The following table collects ionisation energy, band gap and surface energy for 11 films that contain sulfur. These are calculated values, obtained with PBE using SIESTA.

```
crystal            crystal structure    film  ionisation energy (eV)  band gap (eV)  surface energy (J/m²)
Y2Se2S(11-20)                  P-6m2   6.6 Å                     3.4            0.2                  0.693
Ge4SnTe4S(11-20)                 R3m   4.2 Å                     4.6            0.8                  0.207
TiCu4S4(001)                   I-42m  10.7 Å                     5.7            1.0                  0.250
Cd5Se2S3(11-20)                 R-3m   4.0 Å                     5.2            1.2                  0.403
BaAg2S2(11-20)                 P-3m1   8.8 Å                     3.9            1.3                  0.501
Pb2SeS(11-20)                   R-3m   4.3 Å                     4.7            1.7                  0.247
ZnHg2SeS2(11-20)                P3m1   4.2 Å                     5.6            2.0                  0.224
Cd6TeSe2S3(10-10)               P31m   6.5 Å                     5.7            2.0                  0.327
Be3CdTe2S2(11-20)                R3m   7.8 Å                     5.5            2.1                  0.325
Cd4Se3S(010)                      Cm   4.3 Å                     6.0            2.4                  0.252
MgZn2CdS4(11-20)                P3m1   4.0 Å                     6.4            3.2                  0.379
```

Crystals with a larger band gap tend to have a higher ionisation energy as well. Pb2SeS(11-20) and TiCu4S4(001) are one example that goes against this tendency. Pb2SeS(11-20) has the larger band gap (1.7 eV against 1.0 eV), but its ionisation energy is lower: 4.7 eV against 5.7 eV.

If we take the 5 crystals that contain cadmium, their mean ionisation energy is 5.8 eV. For the remaining crystals it is 4.7 eV. The ionisation energy ranges from 3.4 eV for Y2Se2S(11-20) to 6.4 eV for MgZn2CdS4(11-20).